**Fermi velocity and density of states near the Fermi level of crystals of space group P6/mmm**

The Fermi velocity and density of states near the Fermi level of 8 crystals of space group P6/mmm were calculated with PBEsol in FLEUR, and the results are collected in the following table. The crystal structures used here had been relaxed beforehand with another method, r2SCAN. Only the mean atomic mass does not stem from the calculations, since the formula already determines it.

| crystal | mean Fermi velocity (×10⁵ m/s) | mean atomic mass (u) | DOS within 0.2 eV of the Fermi level (states/eV per atom) |
|---|---|---|---|
| Cu2Mo | 2.909 | 74.35 | 0.88 |
| HfBe2 | 4.907 | 65.50 | 0.54 |
| VB2 | 4.952 | 24.19 | 0.40 |
| MoB2 | 6.411 | 39.19 | 0.50 |
| NbB2 | 8.183 | 38.18 | 0.34 |
| PbSb | 12.712 | 164.48 | 0.59 |
| SiSb | 13.055 | 74.92 | 0.50 |
| SnSb | 13.388 | 120.23 | 0.52 |

As a rule, though not without exceptions, a higher density of states near the Fermi level goes together with a higher mean atomic mass in this table. One exception is Cu2Mo compared with SnSb. Its density of states near the Fermi level of 0.88 states/eV per atom exceeds the 0.52 states/eV per atom of SnSb, while its mean atomic mass of 74.35 u is lower than the 120.23 u of SnSb.